Computed mean nearest-neighbour distance and electron affinity, films that contain barium

The table below lists the mean nearest-neighbour distance and electron affinity of 11 films that contain barium, which we calculate with PBEsol in the unnamed plane-wave code.

| crystal | crystal structure | film | mean nearest-neighbour distance (Å) | electron affinity (eV) |
|---|---|---|---|---|
| BaNaP(10-10) | P-62m | 13.6 Å | 3.011 | 1.8 |
| Ra4Ba6Sr5S15(100) | – | 11 Å, Ra at the surface | 2.992 | 1.9 |
| ThBaTe4(110) | C2/m | 5.7 Å | 2.986 | 4.1 |
| BaAgBi(11-20) | P6_3/mmc | 4.9 Å | 2.949 | 2.9 |
| BaScIO2(100) | Cmcm | 12.1 Å | 2.325 | 4.4 |
| Ba2ZnAsN(010) | P2_1/m | 6.2 Å | 2.229 | 2.8 |
| Ba2LaTaO6(010) | C2/m | 9.1 Å | 2.140 | 2.9 |
| Ba2Sn3O8(110) | C2/m | 11.4 Å | 2.119 | 3.0 |
| Ba2FeBiO6(110) | Fm-3m | 11.7 Å | 2.052 | 4.4 |
| BaCu2PbO3(100) | – | 13 Å, Pb at the surface | 1.964 | 3.5 |
| BaRu2O6(11-20) | P-31m | 5.3 Å | 1.894 | 4.7 |

The table places BaRu2O6(11-20) at one end of the electron affinity range, with 4.7 eV, and BaNaP(10-10) at the other, with 1.8 eV. As a rule, where the electron affinity is larger, the mean nearest-neighbour distance is smaller. The tendency does not hold for ThBaTe4(110) and Ba2LaTaO6(010). With 4.1 eV against 2.9 eV, ThBaTe4(110) has the larger electron affinity, yet its mean nearest-neighbour distance (2.986 Å) is larger than that of Ba2LaTaO6(010) (2.140 Å). On average, the electron affinity comes to 3.8 eV for the 6 crystals that contain oxygen and to 2.7 eV for the rest.